We calculated the band gaps of 10 crystals that contain magnesium with TASK as implemented in VASP, and the table that follows reports the values obtained. All calculations start from crystal structures that had been relaxed beforehand with PBEsol. No calculation was needed for the mean atomic mass, which is obtained directly from the chemical formula.

```
crystal            mean atomic mass (u)  band gap (eV)
Mg2ZnO3 (I4/mmm)                     27            4.2
Ca2MgHg3O6 (C2/m)                    67            3.3
CaMg2Hg3O6 (C2/m)                    66            3.2
MgHgO2 (R-3m)                        64            3.0
Mg2CdO3 (I4/mmm)                     35            2.8
MgGaInTe4 (I-4)                     103            2.0
MgCd5O6 (P31m)                       57            1.5
LaMg2Ni9 (R-3m)                      60            0.0
Mg2HgO3 (I4/mmm)                     50            0.0
GdMg2Ni9 (R-3m)                      61            0.0
```

No evident connection between the band gap and the mean atomic mass can be read from the table. The series Mg2ZnO3 4.2 eV, Mg2CdO3 2.8 eV, Mg2HgO3 0.0 eV differs only in one element, which moves down a group of the periodic table, and the band gap drops with every step.